**Table of effective hole mass and minimum direct gap for crystals that contain indium**

The table lists the effective hole mass and minimum direct gap of 6 crystals that contain indium, calculated with PBEsol+D3(BJ) in SIESTA 5.4.2. Relaxation of the structures had been carried out beforehand with PBE+D3(BJ). Mean atomic masses were determined from the formulae and are not outputs of the calculations.

```
crystal        structure  hole mass (mₑ)  minimum direct gap (eV)  mean atomic mass (u)
In8Te2Se3S3           Pm           0.152                    0.411                    94
Ga3InTeSe3          P3m1           0.118                    0.326                    86
GaInSe2            P-3m1           0.121                    0.368                    86
Ga3In9TeSe6S5       P31m           0.188                    0.544                    84
Ga3In3Se4S2           Cm           0.179                    0.512                    78
GaInSeS               Cm           0.218                    0.681                    74
```

The effective hole mass is largest for GaInSeS, with 0.218 mₑ, and smallest for Ga3InTeSe3, with 0.118 mₑ. The order of the crystals by minimum direct gap is identical to their order by effective hole mass.